Calculated surface energy, mean nearest-neighbour distance, electron affinity and ionisation energy for films that contain germanium

With r2SCAN in the unnamed code, we calculate the surface energy, mean nearest-neighbour distance, electron affinity and ionisation energy of 14 films that contain germanium and list them below.

| crystal | crystal structure | film | surface energy (J/m²) | mean nearest-neighbour distance (Å) | electron affinity (eV) | ionisation energy (eV) |
|---|---|---|---|---|---|---|
| LiGe2N3(110) | Cmc2_1 | 4.8 Å | 1.523 | 1.82 | 2.980 | 5.545 |
| Mg2Ge(110) | antifluorite | 11.2 Å | 0.900 | 2.72 | 3.565 | 4.044 |
| SiGeO4(110) | C222_1 | 5.0 Å | 0.714 | 1.65 | 3.653 | 8.786 |
| MgGeN2(11-20) | P3m1 | 12.8 Å | 1.174 | 1.85 | 3.791 | 4.847 |
| LaTaSiGeO8(100) | I-4m2 | 6.9 Å | 0.721 | 1.77 | 3.959 | 7.353 |
| GeSnSb2Te5(010) | Cm | 12.4 Å | 0.133 | 2.81 | 3.971 | 4.634 |
| Ti2Pt2SiGe(11-20) | R3m | 4.2 Å | 2.064 | 2.44 | 4.135 | 4.223 |
| HgGeS(11-20) | P3m1 | 5.3 Å | 0.306 | 2.51 | 4.223 | 5.558 |
| In2GeTe(110) | I-42d | 6.8 Å | 0.476 | 2.71 | 4.236 | 4.854 |
| ZnGeN2(11-20) | R3m | 6.4 Å | 1.335 | 1.83 | 4.732 | 5.714 |
| Si4GeC(110) | P-1 | 9.2 Å | 2.062 | 2.02 | 4.868 | 4.944 |
| Ag2HgGeSe4(100) | I-42m | 14.7 Å | 0.397 | 2.45 | 5.373 | 6.057 |
| HfGeO4(100) | Cmmm | 16.5 Å | 1.147 | 1.91 | 6.484 | 8.129 |
| GeO2(10-11) | P3_121 | 13.8 Å | 1.534 | 1.71 | 6.789 | 7.878 |

Crystals with a higher ionisation energy mostly have a smaller mean nearest-neighbour distance. Compare HgGeS(11-20) and MgGeN2(11-20). The ionisation energy of HgGeS(11-20) is higher, 5.558 eV against 4.847 eV, but its mean nearest-neighbour distance is larger: 2.51 Å against 1.85 Å. We find the largest mean nearest-neighbour distance for GeSnSb2Te5(010), at 2.81 Å, and the smallest mean nearest-neighbour distance for SiGeO4(110), at 1.65 Å. MgGeN2(11-20) and In2GeTe(110) have nearly the same ionisation energy, 4.847 eV and 4.854 eV, yet their mean nearest-neighbour distance differs clearly: 1.85 Å against 2.71 Å.